### Calculated mean nearest-neighbour distance, minimum direct gap, layer spacing and energy above the bulk for sheets that contain selenium

I ran r2SCAN+D3(BJ) calculations in the unnamed code on 9 sheets that contain selenium, and the table below collects their mean nearest-neighbour distance, minimum direct gap, layer spacing and energy above the bulk.

| crystal | form | mean nearest-neighbour distance (Å) | minimum direct gap (eV) | layer spacing (Å) | energy above the bulk (J/m²) |
|---|---|---|---|---|---|
| Sb4Te3Se2S | 2 layers | 2.880 | 0.580 | 10.0054 | 0.3 |
| Bi2Sb2Te5Se | 3 layers | 3.025 | 0.557 | 10.3671 | 0.3 |
| AgBiP2Se6 | 3 layers | 2.326 | 1.861 | 6.6725 | 0.3 |
| GaInTeSe | 2 layers | 2.633 | 1.485 | 8.4719 | 0.3 |
| BiSe2 | 3 layers | 2.587 | 1.177 | 4.8392 | 0.5 |
| Hf3Se5S | 2 layers | 2.622 | 1.135 | 6.1953 | 0.4 |
| Bi2TeSe2 | 3 layers | 2.940 | 1.056 | 9.9544 | 0.3 |
| WMoSe3S | 3 layers | 2.467 | 1.037 | 6.4701 | 0.5 |
| GeSn2Se5S | 2 layers | 2.587 | 0.695 | 6.1884 | 0.3 |

Bi2Sb2Te5Se has the largest mean nearest-neighbour distance here (3.025 Å), while AgBiP2Se6 has the smallest (2.326 Å). As a rule, the layer spacing is larger where the mean nearest-neighbour distance is larger, with some exceptions. I note an exception in BiSe2 and AgBiP2Se6. The mean nearest-neighbour distance is 2.587 Å for BiSe2 and 2.326 Å for AgBiP2Se6, and the layer spacing is 4.8392 Å and 6.6725 Å, so the layer spacing of BiSe2 is smaller. For GaInTeSe and Hf3Se5S, a near match in mean nearest-neighbour distance (2.633 Å, 2.622 Å) comes with a clear gap in layer spacing (8.4719 Å, 6.1953 Å).